The table lists the maximum gap near the Fermi level and maximum atomic spin moment of 7 point defects in crystals that contain carbon. All values were calculated with SCAN in VASP. Before these calculations, the structures had been relaxed with r2SCAN.

```
crystal    crystal structure                        defect  max. gap near the Fermi level (eV)  max. spin moment of an atom (μB)
SiCO4                   P2_1    Al-doped, cell of 24 atoms                                 6.5                             0.211
CaH2CClO3               C2/m    La-doped, cell of 32 atoms                                 3.2                             0.151
C                    diamond    Cl-doped, cell of 54 atoms                                 1.3                             0.349
SiC                 wurtzite  Si vacancy, cell of 35 atoms                                 1.2                             0.365
HfSiC2                   R3m    La-doped, cell of 28 atoms                                 0.8                             0.387
Sc4C3                  I-43d    Pb-doped, cell of 28 atoms                                 0.6                             0.104
Si6GeC5                 P31m                      5.56% Bi                                 0.6                             0.153
```

Between maximum gap near the Fermi level and maximum atomic spin moment, no clear connection appears in this table.